We report here the maximum gap near the Fermi level and distance to the site's neighbours of 12 point defects in crystals that contain bismuth, as calculated at the rVV10 level in the unnamed plane-wave code.

```
crystal      crystal structure                      defect  max. gap near the Fermi level (eV)  mean distance to neighbours (Å)
Bi3SbTe5Se                 R3m   S-doped, cell of 40 atoms                                0.23                           2.8370
GeBi2Te4                   R3m   I-doped, cell of 28 atoms                                0.24                           3.2505
GeBi2Sb2Te7               P3m1  Sn-doped, cell of 36 atoms                                0.29                           3.1910
BiSbTeSe2                  R3m   I-doped, cell of 35 atoms                                0.29                           3.3982
BiI                       C2/m   S-doped, cell of 24 atoms                                0.31                           2.6549
SnBiSbTe4                 C2/m  Ag-doped, cell of 42 atoms                                0.33                           3.0894
SiBi4Te7                 P-3m1  Pb-doped, cell of 48 atoms                                0.36                           3.2726
Bi3SbTe6                   R3m  Hf-doped, cell of 40 atoms                                0.36                           2.9625
GeBi4Te7                 P-3m1  Pb-doped, cell of 36 atoms                                0.38                           3.2721
BiS2                      C2/m  Pb-doped, cell of 36 atoms                                0.89                           2.9706
SrBi2O4                   C2/m                     6.25% S                                2.27                           2.5060
Hg3Bi2S2Cl8               C2/m                      25% Pb                                2.54                           2.8857
```

The distance to the site's neighbours gives no useful indication of the maximum gap near the Fermi level for the crystals listed here. The mean maximum gap near the Fermi level is 0.31 eV for the 8 crystals that contain tellurium and 1.50 eV for those that do not. Values of the maximum gap near the Fermi level range from 0.23 eV for S-doped Bi3SbTe5Se to 2.54 eV for Hg3Bi2S2Cl8 with 25% Pb.